# Computed values of shear modulus, volume per atom, density and band gap for crystals that contain magnesium

The table lists the shear modulus, volume per atom, density and band gap of 7 crystals that contain magnesium, calculated with PBE+D4 in CP2K.

```
crystal            shear modulus (GPa)  volume per atom (Å³)  density (g/cm³)  band gap (eV)
MgTe (rock salt)                 36.66                  26.2             4.81            0.3
MgTe (NiAs type)                 23.54                  26.3             4.80            0.8
Mg2PCl (P-6m2)                   18.36                  23.1             2.06            0.9
MgZnSe2 (R3m)                    19.02                  24.7             4.16            1.5
MgH2 (rutile)                    35.40                  10.0             1.46            3.7
CaMgCl4 (C2/m)                   12.16                  24.8             2.30            4.8
MgCl2 (CdI2 type)                14.67                  22.2             2.37            5.0
```

The shear modulus is highest for MgTe (rock salt), at 36.66 GPa, and lowest for CaMgCl4, at 12.16 GPa. Where the band gap is larger, the shear modulus is mostly lower. MgH2 departs from this tendency: its band gap is larger than that of Mg2PCl (3.7 eV against 0.9 eV), yet its shear modulus is higher (35.40 GPa against 18.36 GPa). Among the crystals, the 3 that contain chlorine average 15.06 GPa in shear modulus, against 28.65 GPa for the remainder.